Crystals that contain vanadium: formation energy, net spin moment per atom and degree of spin polarisation near the Fermi level

The table gives formation energy, net spin moment per atom and degree of spin polarisation near the Fermi level for 8 crystals that contain vanadium, calculated with PBEsol in ABINIT.

\begin{tabular}{lrrrr}
\hline
crystal & structure & formation energy (eV/atom) & net moment per atom (μB) & degree of spin polarisation (\%) \\
\hline
RbKVF6 & F-43m & -2.865 & 0.111 & 100.00 \\
KNaVF6 & F-43m & -2.888 & 0.111 & 100.00 \\
MgVPBr & Pmm2 & -0.307 & 0.748 & 93.54 \\
NbVO4 & I-4m2 & -2.536 & 0.304 & 89.70 \\
HfVFe2 & Heusler & -0.172 & 0.226 & 60.69 \\
VSiSnC & P3m1 & 0.736 & 0.765 & 34.67 \\
VPt3 & I4/mmm & -0.476 & 0.114 & 25.84 \\
Zr2VRu3Si3 & Amm2 & -0.811 & 0.133 & 14.02 \\
\hline
\end{tabular}

Net spin moment per atom and formation energy tend to rise together in this table. An exception is NbVO4. Its net spin moment per atom, 0.304 μB, is larger than that of VPt3, 0.114 μB, but its formation energy, -2.536 eV/atom, is lower than the -0.476 eV/atom of VPt3. The highest formation energy is that of VSiSnC, at 0.736 eV/atom, and the lowest is that of KNaVF6, at -2.888 eV/atom.

Whether every crystal here can actually be made is not shown by calculations of this kind. Some exist only on paper.